Crystals that contain tellurium: band gap and effective electron mass

For 7 crystals that contain tellurium, the table gives the band gap and effective electron mass as calculated with optB88-vdW in CP2K. The crystal structures had been relaxed with rVV10 beforehand. Unlike the other columns, the mean atomic mass is fixed by the chemical formula.

```
crystal             mean atomic mass (u)  band gap (eV)  electron mass (mₑ)
Ge4Sn4Te9S3 (P1)                     100          0.326                 0.3
Ge2Sn2Te3S3 (P2_1)                    86          0.357                 0.4
Mo4Te7Se (Pm)                        113          0.670                 0.9
Sc2Ge2Te5 (P-3m1)                     97          0.755                 0.5
W4Te7Se (Pm)                         142          0.760                 0.5
Ge2Sn2TeS5 (P2_1)                     67          1.186                 0.9
TeH4CN2 (P2_12_12)                    21          1.886                 1.2
```

The largest effective electron mass belongs to TeH4CN2 (1.2 mₑ), the smallest effective electron mass to Ge4Sn4Te9S3 (0.3 mₑ). Crystals with a larger effective electron mass mostly have a larger band gap as well. Mo4Te7Se and W4Te7Se run against this tendency. Mo4Te7Se has the larger effective electron mass, 0.9 mₑ against 0.5 mₑ, but its band gap, 0.670 eV, is smaller than the 0.760 eV of W4Te7Se.